### Calculated elastic constant C11, Drude plasma energy, mean nearest-neighbour distance and minimum optical phonon frequency for crystals that contain ruthenium

This page collects 10 crystals that contain ruthenium together with their elastic constant C11, Drude plasma energy, mean nearest-neighbour distance and minimum optical phonon frequency, which we calculated with PBEsol using VASP.

| crystal | structure | C11 (GPa) | Drude plasma energy (eV) | mean nearest-neighbour distance (Å) | min. optical phonon at Γ (cm⁻¹) |
|---|---|---|---|---|---|
| PdRu | P4/mmm | 432.51 | 7.9 | 2.671 | 164.78 |
| NiPt2Ru | P4/mmm | 407.71 | 6.9 | 2.670 | 114.84 |
| Ti3Ru2W | P4/mmm | 377.32 | 5.8 | 2.656 | 101.72 |
| TaNb2Ru3 | P4/mmm | 367.70 | 5.5 | 2.698 | -73.76 |
| NbPtIrRu | P4mm | 528.05 | 5.4 | 2.665 | 69.33 |
| TaCo2Ru | P4/mmm | 403.94 | 5.3 | 2.603 | 140.78 |
| NbAlPtRu | P4mm | 325.51 | 5.2 | 2.611 | 101.60 |
| Al2NiRu | Heusler | 276.25 | 4.9 | 2.529 | 209.04 |
| AlCu2Ru | Heusler | 180.68 | 4.8 | 2.536 | 185.32 |
| Ti2TaRu3 | P4/mmm | 395.15 | 4.2 | 2.654 | 95.57 |

On the whole, the mean nearest-neighbour distance follows the Drude plasma energy: where the Drude plasma energy is higher, the mean nearest-neighbour distance tends to be larger too. The tendency does not hold for NiPt2Ru and TaNb2Ru3. Although the Drude plasma energy of NiPt2Ru is higher (6.9 eV against 5.5 eV), its mean nearest-neighbour distance is smaller than that of TaNb2Ru3 (2.670 Å against 2.698 Å).

Likewise, TaCo2Ru has a higher Drude plasma energy than Ti2TaRu3, with 5.3 eV against 4.2 eV, and still its mean nearest-neighbour distance of 2.603 Å is smaller than the 2.654 Å found for Ti2TaRu3. Of all the crystals in the table, PdRu has the highest Drude plasma energy at 7.9 eV, while Ti2TaRu3 has the lowest at 4.2 eV. Where the table gives a negative phonon frequency, the value is really imaginary, and this tells us that the structure as written is not stable.